### Calculated values of substitution energy and distance to the site's neighbours: point defects in crystals that contain carbon

For each of the 13 point defects in crystals that contain carbon below, the substitution energy and distance to the site's neighbours were calculated with PET-OMat-S+D3(BJ), using UPET 0.3.1.

```
crystal,crystal structure,defect,substitution energy (eV),mean distance to neighbours (Å)
Si3SnC4,P3m1,"Sc-doped, +1.5% biaxial strain in the (0001) plane, cell of 32 atoms",-0.8,2.14
K2CaC2O6,R-3m,"Ba-doped, cell of 44 atoms",-1.2,2.82
SiPbC2,P3m1,"Ga-doped, cell of 36 atoms",0.9,2.13
Al2CS,P3m1,"Sn-doped, cell of 36 atoms",2.8,2.10
Si5SnC6,R3,"Bi-doped, cell of 48 atoms",2.3,2.18
HfSiC2,P3m1,"Al-doped, cell of 36 atoms",0.7,2.08
Na2CO3,C2/m,"B-doped, cell of 48 atoms",-0.9,1.37
Si4SnC5,P3m1,"B-doped, cell of 30 atoms",1.5,1.96
AgBC4N4,P-43m,"P-doped, cell of 40 atoms",1.9,1.54
SiC,P6_3mc,"Sb-doped, cell of 32 atoms",3.6,2.06
GeC7,P-43m,"Si-doped, cell of 64 atoms",-2.2,1.76
C,–,"N-doped, sheet, cell of 32 atoms",0.2,1.41
SiCO4,P2_1,"Ga-doped, cell of 24 atoms",-1.3,1.83
```

The substitution energy and the distance to the site's neighbours do not appear to be related in any consistent way here. The distance to the site's neighbours is largest for Ba-doped K2CaC2O6, at 2.82 Å, and smallest for B-doped Na2CO3, at 1.37 Å.